Here we collect calculated effective hole masses for 10 crystals of space group P-4m2. The calculations used PBE and were run in VASP. The mean atomic mass in the table is not a result of the calculations. It follows directly from the formula.

\begin{tabular}{lrr}
\hline
crystal & mean atomic mass (u) & hole mass (mₑ) \\
\hline
Cs2Sn2Br3Cl3 & 85 & 0.09 \\
Cs2Ge2Br3Cl3 & 76 & 0.10 \\
Zn3CdTe2Se2 & 90 & 0.17 \\
Al2Ga4As3P3 & 54 & 0.18 \\
Cs2Pb2Br3Cl3 & 103 & 0.20 \\
Hf3TiS8 & 70 & 0.30 \\
ZrHfS4 & 66 & 0.40 \\
MgZn5O6 & 37 & 0.57 \\
YTaO4 & 56 & 1.41 \\
ZrHfSi4Sn2O16 & 36 & 2.38 \\
\hline
\end{tabular}

- Of all the crystals listed, ZrHfSi4Sn2O16 has the largest effective hole mass, at 2.38 mₑ. The smallest value belongs to Cs2Sn2Br3Cl3, at 0.09 mₑ.
- Crystals with a larger effective hole mass mostly have a lower mean atomic mass, though this is a tendency and not a strict rule.
- Compare Cs2Pb2Br3Cl3 with Cs2Ge2Br3Cl3. Although Cs2Pb2Br3Cl3 has the larger effective hole mass (0.20 mₑ versus 0.10 mₑ), its mean atomic mass of 103 u is higher than the 76 u of Cs2Ge2Br3Cl3.
- Likewise, Hf3TiS8 has a larger effective hole mass than Al2Ga4As3P3 (0.30 mₑ and 0.18 mₑ), but its mean atomic mass is higher than that of Al2Ga4As3P3: 70 u for Hf3TiS8 compared with 54 u for Al2Ga4As3P3.
- Of the crystals in the table, 3 contain oxygen. Their mean effective hole mass is 1.45 mₑ, while the others average 0.21 mₑ.